# Calculated maximum zone-centre phonon frequency without LO shift, minimum optical phonon frequency and mean nearest-neighbour distance of crystals with the Heusler structure

For 12 crystals with the Heusler structure, the maximum zone-centre phonon frequency without LO shift, minimum optical phonon frequency and mean nearest-neighbour distance given below were obtained from PET-MAD-S 1.6 calculations performed with UPET 0.3.1.

| crystal | max. phonon at Γ, no LO shift (cm⁻¹) | min. optical phonon at Γ (cm⁻¹) | mean nearest-neighbour distance (Å) |
|---|---|---|---|
| TaCu2W | 172 | 133.49 | 2.64 |
| RuWGe2 | 208 | 128.86 | 2.65 |
| Li2AlAg | 403 | 127.17 | 2.71 |
| LiPd2Ge | 392 | 118.37 | 2.61 |
| LiPd2Sn | 348 | 113.97 | 2.73 |
| PaInRu2 | 164 | 109.28 | 2.86 |
| ScGa2Au | 212 | 95.96 | 2.82 |
| LiAg2Ge | 308 | 93.02 | 2.76 |
| LaTlHg2 | 102 | 70.83 | 3.24 |
| LiAg2Pb | 227 | 68.30 | 2.94 |
| Ca2AgSb | 172 | 65.58 | 3.27 |
| Li2CdPb | 288 | 64.46 | 2.94 |

The mean nearest-neighbour distance ranges from 2.61 Å for LiPd2Ge to 3.27 Å for Ca2AgSb. As a rule, though not without exceptions, crystals whose minimum optical phonon frequency is higher have a smaller mean nearest-neighbour distance.

An exception is RuWGe2: its minimum optical phonon frequency (128.86 cm⁻¹) is higher than that of LiPd2Ge (118.37 cm⁻¹), yet its mean nearest-neighbour distance (2.65 Å) is larger than that of LiPd2Ge (2.61 Å). PaInRu2 and LiAg2Ge likewise do not follow the tendency. With 109.28 cm⁻¹, the minimum optical phonon frequency of PaInRu2 is higher than the 93.02 cm⁻¹ of LiAg2Ge, but its mean nearest-neighbour distance (2.86 Å) is larger than that of LiAg2Ge (2.76 Å).